Using UPET with PET-OMat-S, I obtained maximum zone-centre phonon frequency without LO shift and formation energy for 12 crystals that contain aluminium. These are listed in the table.

| crystal | structure | max. phonon at Γ, no LO shift (cm⁻¹) | formation energy (eV/atom) |
|---|---|---|---|
| YAlN2 | C2 | 764.2 | -1.355 |
| Ti2AlC | P6_3/mmc | 649.5 | -0.736 |
| AlGaIn2AsN3 | Cm | 624.9 | -0.212 |
| Al3In2P5 | R3m | 454.2 | -0.443 |
| Al2In3As2P3 | Cm | 405.6 | -0.355 |
| AlCuRh | P3m1 | 355.4 | -0.290 |
| TiNbAl2Ru4 | P4/mmm | 350.6 | -0.695 |
| Ta2AlCo8Ir | Cm | 347.0 | -0.246 |
| Mn2Al6Cu3Re | C2/m | 335.5 | -0.222 |
| BaAl4 | I4/mmm | 311.6 | -0.241 |
| Al4AgAu | Cccm | 272.3 | -0.088 |
| AlGaBi2 | P3m1 | 262.9 | 0.081 |

On the whole, a higher maximum zone-centre phonon frequency without LO shift goes with a lower formation energy in this table. An exception is AlGaIn2AsN3: its maximum zone-centre phonon frequency without LO shift (624.9 cm⁻¹) is higher than that of TiNbAl2Ru4 (350.6 cm⁻¹), yet its formation energy (-0.212 eV/atom) is higher than that of TiNbAl2Ru4 (-0.695 eV/atom). Of all the crystals, AlGaBi2 has the highest formation energy, at 0.081 eV/atom, and YAlN2 has the lowest, at -1.355 eV/atom.